Crystals that contain oxygen compared by band gap and effective hole mass

For 13 crystals that contain oxygen, the band gap and effective hole mass given here were computed with PBEsol, using VASP 6.6.1. No calculation lies behind the mean atomic mass, which is determined by the composition given in the formula.

| crystal | mean atomic mass (u) | band gap (eV) | hole mass (mₑ) |
|---|---|---|---|
| Mg4Zn3O7 (R3m) | 29 | 2.29 | 1.21 |
| Zr2HfGeO8 (P-4m2) | 47 | 1.11 | 1.31 |
| VGaO4 (Cmcm) | 31 | 3.08 | 1.76 |
| ScTaPb2O6 (C2/m) | 74 | 2.25 | 0.70 |
| Sr3TaIn3Si2O14 (P321) | 46 | 2.93 | 3.76 |
| La4ZrSi2O12 (R-3) | 47 | 3.85 | 1.48 |
| Sc2ReO5 (P4/n) | 45 | 0.65 | 1.67 |
| ZrTiGe2O6 (I4mm) | 38 | 1.48 | 0.64 |
| KYSn2O6 (Amm2) | 46 | 1.41 | 1.61 |
| Hf2ZnHgO6 (R-3) | 72 | 1.88 | 2.14 |
| ScInCu2W4O16 (C2) | 53 | 0.82 | 1.96 |
| Ca6HfO8 (Fm-3m) | 36 | 4.08 | 1.26 |
| BaSrHf2O6 (Cmmm) | 68 | 3.51 | 1.19 |

No consistent pattern links the band gap to the effective hole mass among these crystals. No crystal here exceeds Ca6HfO8 in band gap, and none falls below Sc2ReO5, whose value of 0.65 eV compares with 4.08 eV for Ca6HfO8. Averaged over the 3 crystals that contain scandium, the band gap is 1.24 eV, against 2.56 eV for the rest.

Calculations of this kind do not show whether all of these crystals can actually be made, and some of them exist only on paper.